A table of crystals that contain silicon with their bulk modulus and maximum zone-centre phonon frequency without LO shift

For 7 crystals that contain silicon, the bulk modulus and maximum zone-centre phonon frequency without LO shift given below were calculated with MACE-MPA-0 using MACE 0.3.16.

```
crystal           bulk modulus (GPa)  max. phonon at Γ, no LO shift (cm⁻¹)
PdPtSi2 (Pmn2_1)               165.4                                349.38
CaZrSi2 (Amm2)                  81.1                                338.44
Si5Sn2Pb (Cmm2)                 56.0                                370.39
ZrNiSi4 (R-3m)                 106.7                                369.50
ScVSi4 (F222)                  140.9                                408.81
ZrTaSiGe (Pmmm)                147.3                                280.18
V3FeSi4 (R3)                   157.5                                423.07
```

Sorting the crystals by bulk modulus gives no clear pattern in their maximum zone-centre phonon frequency without LO shift. The maximum zone-centre phonon frequency without LO shift ranges from 280.18 cm⁻¹ for ZrTaSiGe to 423.07 cm⁻¹ for V3FeSi4.